### On the outward shift of the neighbours and gap between filled and empty levels of point defects in crystals that contain cadmium

This table collects calculated values of outward shift of the neighbours and gap between filled and empty levels for 8 point defects in crystals that contain cadmium. The calculations used LDA as implemented in the unnamed plane-wave code.

| crystal | crystal structure | defect | mean outward shift of neighbours (Å) | gap between filled and empty levels (eV) |
|---|---|---|---|---|
| CdSnAs2 | P-4m2 | Sn vacancy, cell of 31 atoms | -0.53 | 0.00 |
| Cd2HgSeS2 | Cm | S vacancy (next to 3 Cd and 1 Hg), cell of 35 atoms | -0.35 | 0.96 |
| MgCdS2 | P3m1 | S vacancy (next to 1 Cd and 3 Mg), cell of 35 atoms | -0.25 | 1.94 |
| Zn2CdHg2Te5 | Cm | Zn vacancy (site 1 of 2), cell of 29 atoms | -0.19 | 0.00 |
| Cd7Te2S5 | R3m | Cd vacancy (site 2 of 7), cell of 41 atoms | -0.18 | 0.00 |
| Zn3BeCd4Te8 | Pm | Zn-on-Cd antisite (site 2 of 4), cell of 32 atoms | -0.13 | 0.98 |
| Mg3Cd5Te6Se2 | R3m | Se vacancy (next to 4 Cd), cell of 47 atoms | -0.04 | 0.94 |
| Be5CdO6 | Cm | Be vacancy (site 1 of 5), cell of 35 atoms | 0.18 | 0.00 |

The outward shift of the neighbours and the gap between filled and empty levels show no clear relation in this table.